## On the mean nearest-neighbour distance and surface energy of films that contain silicon

Calculations with PET-OMAD-S in UPET were made for 13 films that contain silicon, and the mean nearest-neighbour distance and surface energy obtained from them are listed below.

```
crystal        crystal structure   film  mean nearest-neighbour distance (Å)  surface energy (J/m²)
SrSi2(001)                P4_332  4.9 Å                               2.6237                  0.831
CaSi(001)                   Cmcm  3.9 Å                               2.6439                  0.860
Y2Si2O7(010)              P2_1/c  5.4 Å                               1.7325                  1.112
Si4GeC3(010)                  Cm  8.1 Å                               1.9189                  1.251
TiPtSiGe(100)             Pmn2_1  3.7 Å                               2.3981                  1.433
ZrSi2(001)                  Cmcm  7.4 Å                               2.5158                  1.719
ZrTiSi2(100)              P2_1/m  5.1 Å                               2.5621                  1.930
ZrHfSi2(010)              P2_1/m  5.6 Å                               2.5375                  1.973
HfSi(010)                   Pnma  3.8 Å                               2.5377                  2.078
ZrPtSi(110)         half-Heusler  8.6 Å                               2.5277                  2.080
ZnRu2Si(110)              P4/mmm  4.1 Å                               2.4638                  2.126
TiWSi2(010)                P-6m2  4.5 Å                               2.5077                  2.223
TiSi2(100)                  Fddd  7.1 Å                               2.4483                  2.273
```

Among the crystals of the table, CaSi(001) had the largest mean nearest-neighbour distance, at 2.6439 Å, and Y2Si2O7(010) the smallest, at 1.7325 Å. In this table, knowing the surface energy of a crystal said little about its mean nearest-neighbour distance.